Here we compare 7 crystals that contain aluminium. We calculate their density and mean nearest-neighbour distance with PET-MAD-S 1.6+D3(BJ), using UPET 0.3.1. The mean atomic mass does not come from the calculations. It follows from the formula.

| crystal | structure | mean atomic mass (u) | density (g/cm³) | mean nearest-neighbour distance (Å) |
|---|---|---|---|---|
| AlN | P6_3/mmc | 20.5 | 3.513 | 1.9004 |
| AlN | rock salt | 20.5 | 4.189 | 2.0103 |
| AlAsO4 | I-4 | 27.7 | 2.882 | 1.6877 |
| Al3In2N5 | R3m | 38.1 | 5.145 | 1.9278 |
| Al2Ga2As3P | Amm2 | 56.1 | 4.256 | 2.4036 |
| AlInAs2 | P-4m2 | 72.9 | 4.817 | 2.5017 |
| Al2Ga8Sb6As3P | P1 | 79.9 | 5.172 | 2.5054 |

On the whole, the crystals with the larger mean nearest-neighbour distance also have the higher mean atomic mass. Compare AlN (rock salt) and AlAsO4. The mean nearest-neighbour distance of AlN (rock salt) is larger, 2.0103 Å against 1.6877 Å, but its mean atomic mass is lower: 20.5 u against 27.7 u. Of all entries, Al2Ga8Sb6As3P shows the largest mean nearest-neighbour distance (2.5054 Å), while AlAsO4 shows the smallest mean nearest-neighbour distance (1.6877 Å).